Below are 9 crystals of the CsCl type with their density, lattice parameter a and maximum zone-centre phonon frequency without LO shift, calculated with vdW-DF-cx using VASP. No calculation was needed for the mean atomic mass. It is fixed by each formula.

| crystal | density (g/cm³) | mean atomic mass (u) | a (Å) | max. phonon at Γ, no LO shift (cm⁻¹) |
|---|---|---|---|---|
| MnAl | 5.47 | 40.96 | 2.919 | 344.1 |
| AlFe | 5.92 | 41.41 | 2.854 | 356.6 |
| AlCo | 6.30 | 42.96 | 2.829 | 338.5 |
| AlRu | 8.01 | 64.03 | 2.982 | 320.9 |
| FeNi | 8.57 | 57.27 | 2.810 | 213.9 |
| RuSi | 8.62 | 64.58 | 2.919 | 235.4 |
| ZrRu | 9.41 | 96.15 | 3.238 | 193.0 |
| NiMo | 9.87 | 77.32 | 2.963 | 69.4 |
| AlIr | 13.50 | 109.60 | 2.999 | 292.3 |

The lattice parameter a is largest for ZrRu (3.238 Å) and smallest for FeNi (2.810 Å). On the whole, the mean atomic mass and the lattice parameter a rise together, though not in every case. FeNi and MnAl go against this. FeNi has the higher mean atomic mass (57.27 u against 40.96 u), yet its lattice parameter a is smaller (2.810 Å against 2.919 Å). In the table, 3 crystals contain ruthenium. Their mean lattice parameter a is 3.046 Å, compared with 2.896 Å for the rest.